**Volume per atom and density of crystals that contain oxygen from calculation**

For 10 crystals that contain oxygen, the volume per atom and density were calculated with MACE-MPA-0+D3(BJ) using MACE and are given below. The mean atomic mass is not a calculated result but follows directly from the formula.

| crystal | structure | mean atomic mass (u) | volume per atom (Å³) | density (g/cm³) |
|---|---|---|---|---|
| ZrGePb2O6 | Pmm2 | 67.42 | 14.080 | 7.95 |
| Hf3TiO8 | P-4m2 | 59.28 | 10.744 | 9.16 |
| In8SiGeO16 | P-1 | 49.05 | 13.377 | 6.09 |
| HfTiO4 | P-4m2 | 48.39 | 10.435 | 7.70 |
| BaSrZrTiO6 | Pmm2 | 46.00 | 13.803 | 5.53 |
| SrHfAl2O6 | Imm2 | 41.61 | 10.373 | 6.66 |
| AlGaCu2O4 | P2/m | 35.97 | 10.615 | 5.63 |
| K3GaO3 | C2/m | 33.57 | 17.794 | 3.13 |
| Ca3SiO | Pm-3m | 32.86 | 20.866 | 2.62 |
| SrTiAl2O6 | R32 | 28.54 | 10.131 | 4.68 |

The density and the mean atomic mass tend to rise together: a higher density usually comes with a higher mean atomic mass. Hf3TiO8 does not follow this tendency: its density is higher than that of ZrGePb2O6 (9.16 g/cm³ compared with 7.95 g/cm³), yet its mean atomic mass is lower (59.28 u compared with 67.42 u). The volume per atom is 14.080 Å³ for ZrGePb2O6 and 10.744 Å³ for Hf3TiO8. This difference explains why ZrGePb2O6 is the less dense crystal despite its heavier atoms.